### Density, volume per atom and band gap for crystals that contain oxygen

Calculated values of density, volume per atom and band gap for 17 crystals that contain oxygen follow. Method: r2SCAN. Program: VASP. Mean atomic mass is derived from composition and is not a calculated result.

| crystal | structure | density (g/cm³) | volume per atom (Å³) | mean atomic mass (u) | band gap (eV) |
|---|---|---|---|---|---|
| GdO | P4mm | 10.71 | 13.4 | 86.62 | 0.0 |
| HfO2 | P4_2/nmc | 10.68 | 10.9 | 70.16 | 5.2 |
| CaO | zinc blende | 2.60 | 17.9 | 28.04 | 3.7 |
| YbBiSb2O4 | P4/mmm | 7.78 | 18.4 | 86.19 | 0.0 |
| Cu2O | Pn-3m | 6.15 | 12.9 | 47.70 | 0.8 |
| Sn3O | Cu3Au type | 7.17 | 21.5 | 93.03 | 0.0 |
| PbSbBrO2 | Cmcm | 7.28 | 20.1 | 88.17 | 2.3 |
| LaScO3 | Pnma | 5.76 | 13.4 | 46.37 | 4.5 |
| Mg2ZnO3 | P-3m1 | 4.77 | 9.4 | 27.00 | 3.9 |
| SrO | NiAs type | 5.06 | 17.0 | 51.81 | 3.5 |
| ZrO2 | fluorite | 6.21 | 11.0 | 41.07 | 3.9 |
| CeO2 | Imm2 | 7.11 | 13.4 | 57.37 | 2.1 |
| SiO2 | Pn-3m | 3.71 | 9.0 | 20.03 | 5.8 |
| Zr3O | P6_322 | 6.69 | 18.0 | 72.42 | 0.0 |
| PbO | rock salt | 10.44 | 17.8 | 111.60 | 0.3 |
| Li2O | antifluorite | 2.08 | 8.0 | 9.96 | 5.7 |
| PbO | P6_3/mmc | 8.92 | 20.8 | 111.60 | 1.6 |

Where the mean atomic mass is higher, the band gap is mostly smaller. Against this, PbO (P6_3/mmc) has a higher mean atomic mass than YbBiSb2O4 (111.60 u against 86.19 u) but a larger band gap (1.6 eV against 0.0 eV).